The numbers below are calculated, not measured. They give surface energy, ionisation energy and minimum direct gap for 19 films that contain magnesium, from PBEsol runs in VASP 6.6.1.

<table>
<tr><th>crystal</th><th>crystal structure</th><th>film</th><th>surface energy (J/m²)</th><th>ionisation energy (eV)</th><th>minimum direct gap (eV)</th></tr>
<tr><td>Mg3ZnO4(010)</td><td>C2/m</td><td>4.5 Å</td><td>2.2</td><td>4.31</td><td>0.7</td></tr>
<tr><td>MgPbSeS(11-20)</td><td>P-6m2</td><td>5.9 Å</td><td>0.6</td><td>4.91</td><td>0.5</td></tr>
<tr><td>Mg2ZnHgSe4(010)</td><td>Cm</td><td>8.4 Å</td><td>0.3</td><td>6.00</td><td>1.8</td></tr>
<tr><td>Sr2MgH6(10-10)</td><td>P-3m1</td><td>4.7 Å</td><td>0.8</td><td>2.43</td><td>1.2</td></tr>
<tr><td>MgZn3O4(11-20)</td><td>P3m1</td><td>4.9 Å</td><td>1.2</td><td>5.84</td><td>1.9</td></tr>
<tr><td>Mg5TeS4(100)</td><td>I-4m2</td><td>8.3 Å</td><td>0.5</td><td>5.14</td><td>1.8</td></tr>
<tr><td>MgZn2Se3(11-20)</td><td>P3m1</td><td>4.1 Å</td><td>0.4</td><td>5.92</td><td>2.5</td></tr>
<tr><td>Mg2Cd2HgS5(11-20)</td><td>R3m</td><td>4.1 Å</td><td>0.4</td><td>6.01</td><td>2.2</td></tr>
<tr><td>MgCd2Te2Se(11-20)</td><td>P3m1</td><td>4.5 Å</td><td>0.3</td><td>5.66</td><td>2.3</td></tr>
<tr><td>KMgSb(10-10)</td><td>P6_3mc</td><td>8.3 Å</td><td>0.4</td><td>2.64</td><td>0.8</td></tr>
<tr><td>K2MgCl4(100)</td><td>I4/mmm</td><td>9.8 Å</td><td>0.2</td><td>6.29</td><td>4.9</td></tr>
<tr><td>MgCd2O3(11-20)</td><td>P3m1</td><td>3.4 Å</td><td>0.8</td><td>5.68</td><td>1.8</td></tr>
<tr><td>MgZr2O5(001)</td><td>Cmcm</td><td>10.4 Å</td><td>1.6</td><td>5.40</td><td>3.9</td></tr>
<tr><td>Mg5Se2S3(010)</td><td>Cm</td><td>6.1 Å</td><td>0.6</td><td>5.96</td><td>2.8</td></tr>
<tr><td>Mg2SeS(11-20)</td><td>R-3m</td><td>9.4 Å</td><td>0.9</td><td>4.89</td><td>1.1</td></tr>
<tr><td>MgCdTe2(110)</td><td>I-42d</td><td>9.1 Å</td><td>0.3</td><td>5.61</td><td>2.0</td></tr>
<tr><td>MgZn2Te2Se(010)</td><td>Imm2</td><td>4.3 Å</td><td>0.3</td><td>5.40</td><td>1.8</td></tr>
<tr><td>MgO(110)</td><td>rock salt</td><td>22.3 Å</td><td>2.4</td><td>4.67</td><td>2.2</td></tr>
<tr><td>Mg2ZnHg2Te5(010)</td><td>Cm</td><td>4.5 Å</td><td>0.2</td><td>5.44</td><td>1.9</td></tr>
</table>

If you sort by minimum direct gap, the ionisation energy mostly rises along with it. A larger minimum direct gap tends to mean a higher ionisation energy. MgZr2O5(001) and Mg2ZnHgSe4(010) go against this. MgZr2O5(001) has the larger minimum direct gap of the two (3.9 eV against 1.8 eV), but its ionisation energy is lower: 5.40 eV against 6.00 eV. The ionisation energy ranges from 2.43 eV for Sr2MgH6(10-10) to 6.29 eV for K2MgCl4(100).